## Crystals that contain bismuth: Poisson's ratio and product of resistivity and mean free path

This entry collects Poisson's ratio and product of resistivity and mean free path for 6 crystals that contain bismuth. None of the values is measured: I calculated all of them in VASP 6.6.1 with PBE.

```
crystal  structure  Poisson's ratio  resistivity × mean free path (×10⁻¹⁶ Ω m²)
PtBi     NiAs type           0.3726                                        9.92
HgBi2       P6/mmm           0.3632                                       10.93
TlBi2       P6/mmm           0.3547                                       10.98
FeRu2Bi    Heusler           0.3443                                       15.29
ScBi     rock salt           0.2778                                       44.32
YBi      rock salt           0.2652                                       59.71
```

Ranking the crystals by Poisson's ratio gives precisely the ranking by product of resistivity and mean free path, turned upside down.